The table below lists the calculated change in volume per atom and distance to the site's neighbours of 11 point defects in crystals that contain germanium, obtained with rev-vdW-DF2 in Quantum ESPRESSO.

```
crystal     crystal structure                                           defect  change in volume (%)  mean distance to neighbours (Å)
Ge2Sb2Te5               P-3m1                                           20% As                 −6.95                            2.859
GeS                      Pnma                                         6.25% In                  0.54                            2.664
GeSe2               CdI2 type                       Sb-doped, cell of 27 atoms                  2.10                            2.717
GaGe2SbTe5               P3m1                       Zn-doped, cell of 36 atoms                 −0.01                            2.963
Ge2BiSbTe5               P3m1                                            5% As                 −1.94                            2.836
GeSb2Te4                  R3m                       Si-doped, cell of 28 atoms                 −2.00                            2.981
Ge2SeS                 Pmn2_1  25% Br, +2.4% biaxial strain in the (010) plane                  0.36                            2.942
GeBi2Te4                 R-3m                       Sb-doped, cell of 28 atoms                 −1.40                            3.071
Ge4TeSeS2                  Pm                                            25% P                 −1.11                            2.445
GeSiC2                   Amm2                       Bi-doped, cell of 32 atoms                 −0.92                            2.060
Ti2Ge2Te5               P-3m1                                         12.5% Al                 −0.16                            3.023
```

- No clear connection between change in volume per atom and distance to the site's neighbours can be read from these values.
- The 7 crystals that contain tellurium have a mean distance to the site's neighbours of 2.883 Å. The others average 2.596 Å.
- The distance to the site's neighbours ranges from 2.060 Å for Bi-doped GeSiC2 up to 3.071 Å for Sb-doped GeBi2Te4.